**Calculated minimum direct gaps of crystals that contain sulfur**

Minimum direct gaps, calculated with r2SCAN+D3(BJ) in GPAW, for 9 crystals that contain sulfur. Values are below. Relaxation was done separately, with PBE+D3(BJ). Mean atomic mass here is a formula value, not an output of the runs.

| crystal | structure | minimum direct gap (eV) | mean atomic mass (u) |
|---|---|---|---|
| Al2SeS | P2_1/m | 2.0 | 41.25 |
| Al4Se3S | P3m1 | 2.7 | 47.11 |
| ZnGa2S4 | I-4 | 3.0 | 47.58 |
| SnS2 | I-42d | 2.0 | 60.94 |
| SnS2 | CdI2 type | 2.2 | 60.94 |
| AlPTe2S2 | C2 | 0.7 | 62.88 |
| SnSeS | P6_3mc | 1.2 | 76.58 |
| Bi2S3 | C2/m | 1.4 | 102.83 |
| Sb2Te2S | R3m | 0.5 | 106.16 |

Crystals with a higher mean atomic mass mostly have a smaller minimum direct gap. Not without exceptions. Not all pairs follow. For ZnGa2S4, mean atomic mass is 47.58 u and minimum direct gap is 3.0 eV. For Al2SeS, mean atomic mass is 41.25 u and minimum direct gap is 2.0 eV. So the higher mean atomic mass comes with the larger minimum direct gap here. Bi2S3 and AlPTe2S2 are another exception. Bi2S3 has the higher mean atomic mass (102.83 u against 62.88 u), but its minimum direct gap is larger (1.4 eV against 0.7 eV). ZnGa2S4 has the largest minimum direct gap in the table, 3.0 eV. Sb2Te2S has the smallest, 0.5 eV.